Computed density of states near the Fermi level and volume per atom across crystals that contain selenium

This table covers 15 crystals that contain selenium. Their density of states near the Fermi level and volume per atom come from PW91 calculations run in SIESTA.

```json
[
  {"crystal": "LaTiSeO2", "structure": "P4/mmm", "DOS within 0.2 eV of the Fermi level (states/eV per atom)": 0.40, "volume per atom (Å³)": 16.6},
  {"crystal": "In2SeN", "structure": "R-3m", "DOS within 0.2 eV of the Fermi level (states/eV per atom)": 0.26, "volume per atom (Å³)": 19.1},
  {"crystal": "Cr2TeSe", "structure": "P-3m1", "DOS within 0.2 eV of the Fermi level (states/eV per atom)": 0.40, "volume per atom (Å³)": 21.7},
  {"crystal": "Na2Mg2SeC", "structure": "Pmm2", "DOS within 0.2 eV of the Fermi level (states/eV per atom)": 0.07, "volume per atom (Å³)": 22.7},
  {"crystal": "Hg2SeS", "structure": "R-3m", "DOS within 0.2 eV of the Fermi level (states/eV per atom)": 0.43, "volume per atom (Å³)": 23.2},
  {"crystal": "Ti2P4Se", "structure": "P-6m2", "DOS within 0.2 eV of the Fermi level (states/eV per atom)": 0.62, "volume per atom (Å³)": 23.2},
  {"crystal": "Cu2AuAsSe4", "structure": "P-42m", "DOS within 0.2 eV of the Fermi level (states/eV per atom)": 0.63, "volume per atom (Å³)": 24.0},
  {"crystal": "TaInSe2", "structure": "P-6m2", "DOS within 0.2 eV of the Fermi level (states/eV per atom)": 0.46, "volume per atom (Å³)": 25.0},
  {"crystal": "Pt2Te3Se", "structure": "Pm", "DOS within 0.2 eV of the Fermi level (states/eV per atom)": 0.40, "volume per atom (Å³)": 25.4},
  {"crystal": "InTlSeS", "structure": "P4/mmm", "DOS within 0.2 eV of the Fermi level (states/eV per atom)": 0.53, "volume per atom (Å³)": 26.1},
  {"crystal": "AuBiTeSe", "structure": "R3m", "DOS within 0.2 eV of the Fermi level (states/eV per atom)": 0.29, "volume per atom (Å³)": 27.0},
  {"crystal": "CdHg3Te3Se", "structure": "P4/mmm", "DOS within 0.2 eV of the Fermi level (states/eV per atom)": 0.52, "volume per atom (Å³)": 27.6},
  {"crystal": "Na2Mg2SiSe", "structure": "Pmm2", "DOS within 0.2 eV of the Fermi level (states/eV per atom)": 0.17, "volume per atom (Å³)": 28.1},
  {"crystal": "Na2Mg2GeSe", "structure": "Pmm2", "DOS within 0.2 eV of the Fermi level (states/eV per atom)": 0.18, "volume per atom (Å³)": 28.4},
  {"crystal": "Ba2CuSe3", "structure": "P-6", "DOS within 0.2 eV of the Fermi level (states/eV per atom)": 0.91, "volume per atom (Å³)": 40.2}
]
```

Sorting by the density of states near the Fermi level leaves the volume per atom without a clear pattern.

Volumes from PW91 tend to be slightly above measured values, which makes densities slightly too low.